**A look at the distance to the site's neighbours and gap between filled and empty levels of point defects in crystals that contain tin**

What follows is a table of distance to the site's neighbours and gap between filled and empty levels for 6 point defects in crystals that contain tin, all of it calculated with r2SCAN in VASP.

```
crystal,crystal structure,defect,mean distance to neighbours (Å),gap between filled and empty levels (eV)
BaAg2SnS4,I222,"Bi-doped, cell of 32 atoms",2.6655,0.0
Cs2SnCl6,Fm-3m,"Sc-doped, cell of 36 atoms",2.4873,0.0
HfSn3O8,C222,12.5% N,2.1265,1.9
Si5SnC6,P3m1,4.17% N,1.9475,0.0
SiGe2Sn3N8,Pm,6.25% C,1.9373,1.2
SrSnO3,Imma,"Ge-doped, cell of 30 atoms",1.9358,2.3
```

The distance to the site's neighbours and the gap between filled and empty levels largely move against each other: the larger the one, the smaller the other, as a rule. The tendency does not hold for HfSn3O8 with 12.5% N compared with Si5SnC6 with 4.17% N. Although the distance to the site's neighbours of HfSn3O8 with 12.5% N is larger (2.1265 Å against 1.9475 Å), its gap between filled and empty levels, 1.9 eV, is larger than the 0.0 eV of Si5SnC6 with 4.17% N. With a distance to the site's neighbours of 1.9475 Å for Si5SnC6 with 4.17% N and 1.9358 Å for Ge-doped SrSnO3, the two are nearly alike in that respect. Their gaps between filled and empty levels, 0.0 eV and 2.3 eV, are not.